## Data on minimum direct gaps for crystals of space group P2_1/c that contain sulfur

Calculations with r2SCAN in VASP 6.6.1 gave the minimum direct gaps shown here for 6 crystals of space group P2_1/c that contain sulfur. All structures had been relaxed with PBEsol before these calculations. Unlike the other quantities, the mean atomic mass requires no calculation beyond the formula.

```
crystal    mean atomic mass (u)  minimum direct gap (eV)
BaSnS2                       80                      2.1
OsSbS                       115                      1.5
ZrS2                         52                      1.2
WS3                          70                      1.1
Ca2ZrSnS6                    48                      1.0
ZrHfS4                       66                      0.7
```

Of all entries, BaSnS2 has the largest minimum direct gap, 2.1 eV, and ZrHfS4 the smallest minimum direct gap, 0.7 eV. A higher mean atomic mass mostly goes with a larger minimum direct gap in this set. Against the trend, OsSbS, although its mean atomic mass (115 u) is higher than that of BaSnS2 (80 u), has a minimum direct gap of 1.5 eV, which is smaller than the 2.1 eV of BaSnS2. Mean minimum direct gap: 1.0 eV for the 3 crystals that contain zirconium, 1.6 eV for the rest.